**Table of Young's modulus, elastic constant C12, elastic constant C44 and Poisson's ratio for crystals that contain aluminium**

The table below lists Young's modulus, elastic constant C12, elastic constant C44 and Poisson's ratio for 8 crystals that contain aluminium. All values were calculated with HSE12s in the unnamed plane-wave code.

| crystal | structure | Young's modulus (GPa) | C12 (GPa) | C44 (GPa) | Poisson's ratio |
|---|---|---|---|---|---|
| Al4Co2RhRu | I4/mmm | 363.3 | 112.55 | 148 | 0.218 |
| Al4Co2AgRu | I4/mmm | 279.1 | 99.97 | 114 | 0.244 |
| AlGaAu2O4 | R-3m | 195.4 | 108.38 | 35 | 0.332 |
| AlGaCu2O4 | R-3m | 193.7 | 91.69 | 31 | 0.325 |
| Al2NiCu | Heusler | 180.7 | 124.73 | 115 | 0.295 |
| Al2NiPt | Heusler | 143.4 | 175.45 | 99 | 0.373 |
| Al2NiAg | Heusler | 118.6 | 121.69 | 74 | 0.353 |
| Al3NiAg2 | P4/mmm | 106.7 | 71.19 | 35 | 0.327 |

Crystals with a higher Poisson's ratio mostly have a lower Young's modulus. It is a tendency, not a strict rule. AlGaAu2O4 is one case that doesn't fit. Its Poisson's ratio of 0.332 is higher than the 0.295 of Al2NiCu. Its Young's modulus of 195.4 GPa is higher than the 180.7 GPa of Al2NiCu. Split the table by whether the crystals contain nickel. The 4 that do average 137.3 GPa in Young's modulus, the others 257.9 GPa. The Young's modulus ranges from 106.7 GPa for Al3NiAg2 to 363.3 GPa for Al4Co2RhRu.